For 9 point defects in crystals that contain phosphorus, outward shift of the neighbours and maximum shift of a host atom were computed. The method was GFN1-xTB, and the program was tblite. The table shows the results.

| crystal | crystal structure | defect | mean outward shift of neighbours (Å) | max. shift of a host atom (Å) |
|---|---|---|---|---|
| In2AsP | R3m | P vacancy (site 2 of 2), cell of 31 atoms | -0.41 | 0.699 |
| GaIn2AsP2 | P3m1 | In-on-As antisite, cell of 24 atoms | 0.20 | 0.340 |
| BP | zinc blende | P-on-B antisite, cell of 32 atoms | 0.32 | 0.316 |
| AlInAsP | P3m1 | P-on-Al antisite, cell of 36 atoms | 0.04 | 0.219 |
| AlGaInP3 | P3m1 | Ga-on-In antisite (site 2 of 2), cell of 36 atoms | -0.15 | 0.214 |
| B3AsP2 | Pmm2 | B vacancy (site 3 of 4), cell of 23 atoms | -0.17 | 0.187 |
| GaInP2 | P-4m2 | Ga vacancy, cell of 31 atoms | -0.02 | 0.062 |
| Al4As3P | R3m | P-on-As antisite (site 1 of 3), cell of 32 atoms | -0.05 | 0.054 |
| In4AsP3 | Amm2 | P-on-As antisite, cell of 32 atoms | -0.04 | 0.044 |

The P-on-B antisite in BP has the largest outward shift of the neighbours in the table, 0.32 Å. The smallest outward shift of the neighbours belongs to the P vacancy in In2AsP, with -0.41 Å. The maximum shift of a host atom varies without clear relation to the outward shift of the neighbours.